The table below lists the mean nearest-neighbour distance, layer spacing and interlayer binding energy of 7 sheets that contain indium. All values were calculated with PET-MAD-S 1.6+D3(BJ) in UPET 0.3.1.

```
crystal                     form  mean nearest-neighbour distance (Å)  layer spacing (Å)  binding energy of the two layers (J/m²)
GaInS2       parallel, S over Ga                                2.432              7.946                                    0.300
GaInTe2  turned 180°, Te over Ga                                2.685              8.697                                    0.269
GaInSe2     parallel, Se over Se                                2.558              8.922                                    0.168
GaInSeS   turned 180°, S over Se                                2.493              8.738                                    0.161
InTe        parallel, Te over Te                                2.813              9.713                                    0.161
InSe     turned 180°, Se over Se                                2.644              9.191                                    0.156
In2SeS    turned 180°, Se over S                                2.583              9.067                                    0.150
```

The interlayer binding energy ranges from 0.150 J/m² for In2SeS to 0.300 J/m² for GaInS2. Crystals with a larger layer spacing mostly have a lower interlayer binding energy, though this is a tendency and not a strict rule. Compare InTe with In2SeS. Although InTe has the larger layer spacing (9.713 Å versus 9.067 Å), its interlayer binding energy of 0.161 J/m² is higher than the 0.150 J/m² of In2SeS. With layer spacings of 8.697 Å and 8.738 Å, GaInTe2 and GaInSeS are hardly different in this respect. Their interlayer binding energies, 0.269 J/m² and 0.161 J/m², are clearly apart. If we separate out the 4 crystals that contain selenium, their mean interlayer binding energy comes to 0.159 J/m², against 0.243 J/m² for the rest.